The band gaps of crystals of space group Fm-3m

Collected here are the band gaps of 11 crystals of space group Fm-3m, as obtained from HSE06 calculations in VASP. All calculations start from structures relaxed earlier with PBEsol. Derived from the formula alone, the mean atomic mass is not a calculated result.

```
crystal     band gap (eV)  mean atomic mass (u)
Ba2TaRuO6           0.000                    65
Cs2WI6              0.000                   135
ScPb2AsS6           0.000                    73
Ba2MnWO6            2.022                    61
Sr2VGaO6            2.815                    39
K2TiCl6             3.442                    38
Rb2TiCl6            3.530                    48
Na6CdI8             3.654                    84
Sr2NiWO6            3.687                    51
Cs2ScTlCl6          4.546                    73
Cs2NaBiF6           6.471                    61
```

As far as this table shows, the band gap cannot be told from the mean atomic mass.

Calculations of this kind do not show whether all of these crystals can be made, and some of them exist only on paper.